Exercise: comparing bulk modulus and Drude plasma energy across crystals of space group I4/mmm

We start from a table of 11 crystals of space group I4/mmm. The columns give the bulk modulus and Drude plasma energy, which were obtained from PBEsol calculations run in the unnamed code.

```
crystal   bulk modulus (GPa)  Drude plasma energy (eV)
Al3Ag                     92                    10.147
Nb3CN2                   321                     8.729
Nb2V                     183                     7.384
NiAgRh2                  212                     5.930
NbRu2                    266                     5.916
Zr3C2N                   249                     5.264
Ta3Pd2                   219                     5.119
ZrRu2Si2                 203                     4.963
W2Ge3                    198                     4.773
ZrCo2Si2                 201                     4.403
WSi2                     233                     2.769
```

- Comparing Drude plasma energy with bulk modulus, we find no clear relation between the two in this table.
- The highest bulk modulus in the table belongs to Nb3CN2 (321 GPa). The lowest belongs to Al3Ag (92 GPa).
- Among the crystals, 3 contain niobium. Their bulk modulus averages 257 GPa, and that of the other crystals averages 201 GPa.